Calculations with r2SCAN in VASP 6.6.1 were carried out for 6 crystals of space group R-3m that contain oxygen, and the resulting phonon-limited electron mobility at 300 K, formation energy and lattice parameter a are tabulated below. Mobilities combine HSE06 bands (VASP) with GGA electron–phonon couplings (Quantum ESPRESSO). It should be kept in mind that the mean atomic mass depends only on the formula and is not a computed result.

```
crystal,mean atomic mass (u),electron mobility at 300 K (cm²/(V s)),formation energy (eV/atom),a (Å)
CaZn3O4,37.53,229,-1.9294,3.135
AlAgO2,41.71,103,-2.2327,2.859
MgHgO2,64.22,133,-1.7035,3.196
ScAuO2,68.48,117,-2.4604,3.246
Zn3CdO4,46.57,431,-1.4524,3.094
MgZn3O4,35.56,291,-1.9284,3.012
```

- At one end of the range lies Zn3CdO4, whose phonon-limited electron mobility at 300 K of 431 cm²/(V s) is the highest in the table. At the other end lies AlAgO2, with 103 cm²/(V s).
- If the crystals are compared pairwise, the one with the higher formation energy mostly also has the higher phonon-limited electron mobility at 300 K.
- If AlAgO2 is compared with ScAuO2, the tendency is seen to be reversed. The formation energy of AlAgO2 (-2.2327 eV/atom) is higher than that of ScAuO2 (-2.4604 eV/atom), whereas its phonon-limited electron mobility at 300 K (103 cm²/(V s)) is lower than that of ScAuO2 (117 cm²/(V s)).
- The table may be divided into the 3 crystals that contain zinc and the others. The mean phonon-limited electron mobility at 300 K is 317 cm²/(V s) in the first group and 118 cm²/(V s) in the second.